Table of films with (001) faces with their computed density of states near the Fermi level and work function

For 12 films with (001) faces we calculated the density of states near the Fermi level and work function with PBEsol in SIESTA 5.4.2, and the table collects the results. These calculations use structures that were relaxed with a different method, PBE.

| crystal | crystal structure | film | DOS within 0.2 eV of the Fermi level (states/eV per atom) | work function (eV) |
|---|---|---|---|---|
| LuScSb2(001) | – | 12 Å, Lu at the surface | 0.183 | 4.119 |
| TiTa2C3(001) | Immm | 9.4 Å | 0.336 | 3.867 |
| WSi2(001) | I4/mmm | 15.7 Å | 0.388 | 4.457 |
| ZrTi2N3(001) | Immm | 18.6 Å | 0.426 | 3.232 |
| ZnCuS4(001) | P2_1/c | 8.9 Å | 0.428 | 5.203 |
| NiPdSi2(001) | P2_1/m | 11.8 Å | 0.431 | 4.543 |
| PdSbS(001) | P2_13 | 9.4 Å | 0.441 | 4.797 |
| CoSe2(001) | Pa-3 | 8.8 Å | 0.522 | 4.723 |
| TiSi2(001) | Fddd | 6.4 Å | 0.922 | 3.684 |
| SrSi(001) | Cmcm | 6.1 Å | 1.063 | 2.437 |
| Ni2Cu3(001) | Immm | 6.3 Å | 1.241 | 4.122 |
| Ni3Pd2(001) | Immm | 13.5 Å | 1.792 | 4.586 |

In this table there is no clear connection between the work function and the density of states near the Fermi level. If you scan the work function column, the top value belongs to ZnCuS4(001) with 5.203 eV and the bottom value to SrSi(001) with 2.437 eV. LuScSb2(001) and Ni2Cu3(001) have nearly the same work function, 4.119 eV and 4.122 eV, but their density of states near the Fermi level differs clearly: 0.183 states/eV per atom against 1.241 states/eV per atom.